**Computed densities of states near the Fermi level across a set of crystals that contain nitrogen**

This table reports the densities of states near the Fermi level of 7 crystals that contain nitrogen, calculated with WC using FLEUR. Prior to computing the properties, each structure was relaxed with r2SCAN. No calculation is involved in the mean atomic mass, which follows from the composition given by the formula.

\begin{tabular}{lrrr}
\hline
crystal & structure & DOS within 0.2 eV of the Fermi level (states/eV per atom) & mean atomic mass (u) \\
\hline
Ti2N & P-31m & 0.85 & 36.6 \\
HfMo3N4 & C2/m & 0.36 & 65.3 \\
Ti4ZnPbN2 & P-6m2 & 0.62 & 61.5 \\
ZrHf3N4 & P4/mmm & 0.30 & 85.3 \\
HfMoN2 & C2/m & 0.25 & 75.6 \\
LaHfN2 & R-3m & 0.28 & 86.4 \\
Ti3N & P6\_322 & 0.59 & 39.4 \\
\hline
\end{tabular}

- Of all entries, HfMoN2 has the lowest density of states near the Fermi level at 0.25 states/eV per atom, whereas Ti2N reaches 0.85 states/eV per atom, the highest density of states near the Fermi level listed.
- Moving to entries with a higher mean atomic mass, one usually finds that the density of states near the Fermi level is lower.
- One deviation concerns Ti4ZnPbN2 and Ti3N, where the mean atomic mass is higher for Ti4ZnPbN2 (61.5 u, compared with 39.4 u for Ti3N) but the density of states near the Fermi level of Ti4ZnPbN2 (0.62 states/eV per atom) is higher than that of Ti3N (0.59 states/eV per atom).